### Crystals of space group R-3m: elastic constant C12, minimum optical phonon frequency and elastic constant C13

This entry collects the elastic constant C12, minimum optical phonon frequency and elastic constant C13 of 9 crystals of space group R-3m. The values are results of MACE-MPA-0 calculations performed with MACE 0.3.16.

| crystal | C12 (GPa) | min. optical phonon at Γ (cm⁻¹) | C13 (GPa) |
|---|---|---|---|
| Li4GaIn2As | 30.7 | 35.57 | 19.7 |
| InAgO2 | 53.6 | 74.25 | 67.8 |
| LiBiO2 | 79.1 | -162.61 | 27.6 |
| ScNbC2 | 103.2 | 171.48 | 132.6 |
| YSc2In2N5 | 107.9 | 66.13 | 81.3 |
| CoCuSi4 | 116.2 | 52.24 | 119.7 |
| Fe3Ni4Pt | 129.2 | 96.11 | 118.3 |
| NbMo | 167.8 | 143.96 | 141.6 |
| NbAlN2 | 194.4 | 146.69 | 125.7 |

A tendency is apparent: the minimum optical phonon frequency is mostly higher in those crystals where the elastic constant C13 is higher. An exception is found in CoCuSi4 and InAgO2. The elastic constant C13 of CoCuSi4 is higher (119.7 GPa against 67.8 GPa), but its minimum optical phonon frequency, at 52.24 cm⁻¹, is lower than that of InAgO2, at 74.25 cm⁻¹.

By convention, an imaginary phonon frequency is reported in the table as a negative value. A structure that shows one is not stable in this form.